For 18 crystals that contain aluminium we calculated the band gaps with HSE06@PBE, running GPAW, and the results are summarised below. The geometries used here come from an earlier relaxation with PBEsol. Unlike the other columns, the mean atomic mass comes straight from the formula rather than from the calculations.

| crystal | mean atomic mass (u) | band gap (eV) |
|---|---|---|
| Al2Si2O7 (C2/c) | 20 | 7.1 |
| Al2GaB3N6 (P31m) | 20 | 5.3 |
| LaAlO3 (cubic perovskite) | 43 | 5.2 |
| Al4SnPbO8 (Pm) | 40 | 4.6 |
| MgAlIn3CdO8 (R3m) | 45 | 3.2 |
| Al2CdSe4 (I-4) | 69 | 3.0 |
| YAl4InN6 (P3m1) | 33 | 2.7 |
| GaAlP2 (I-42d) | 40 | 2.3 |
| AlGa3P4 (P3m1) | 45 | 2.2 |
| Al2GaAsP2 (Cm) | 43 | 2.2 |
| Al2Ga4AsP5 (Cm) | 47 | 2.2 |
| AlBiS3 (R3c) | 66 | 2.0 |
| Al3InAs2P2 (Fmm2) | 51 | 1.9 |
| Al2GaInS6 (P-3m1) | 43 | 1.7 |
| AlIn2N3 (R3) | 50 | 1.7 |
| AlInAs2 (Pmc2_1) | 73 | 1.5 |
| Ga3AlAs4 (Amm2) | 67 | 1.4 |
| AlInAs2 (P3m1) | 73 | 1.2 |

- At the top end, Al2Si2O7 reaches a band gap of 7.1 eV, and at the bottom end AlInAs2 (P3m1) has 1.2 eV.
- In most cases a crystal with a larger band gap has a lower mean atomic mass.
- The tendency does not hold for Al2CdSe4 against Al2GaInS6: the band gap is larger for Al2CdSe4 (3.0 eV against 1.7 eV), whereas its mean atomic mass is higher (69 u against 43 u).
- Of the crystals listed, 4 contain oxygen. Their mean band gap is 5.0 eV, compared with 2.2 eV for the rest.